This table covers 7 crystals of two elements. Listed are minimum direct gaps, calculated at the DD-r2SCANH level with VASP. All structures had been relaxed with r2SCAN before these calculations. Unlike the other columns, mean atomic mass follows from the formula alone.

```
crystal,minimum direct gap (eV),mean atomic mass (u)
MgO2 (Pa-3),8.54,18.77
MgO (rock salt),8.50,20.15
CaC2 (C2/m),5.30,21.37
MgC2 (C2/m),5.73,16.11
BaC2 (C2/m),4.76,53.78
SrC2 (C2/m),5.34,37.21
V2O5 (Pmmn),4.30,25.98
```

Minimum direct gap and mean atomic mass tend to move in opposite directions: where minimum direct gap is larger, mean atomic mass is usually lower. The tendency does not hold for MgO2 and MgC2. With minimum direct gap values of 8.54 eV and 5.73 eV, the mean atomic mass of MgO2 is higher: 18.77 u against 16.11 u. Replacing one element by the next heavier one in its group shifts minimum direct gap without a steady trend: MgC2 5.73 eV, CaC2 5.30 eV, SrC2 5.34 eV, BaC2 4.76 eV. Of all entries, MgO2 shows the largest minimum direct gap and V2O5 the smallest: 8.54 eV against 4.30 eV. A similar minimum direct gap does not mean a similar mean atomic mass: CaC2 and SrC2 have 5.30 eV and 5.34 eV, but 21.37 u and 37.21 u.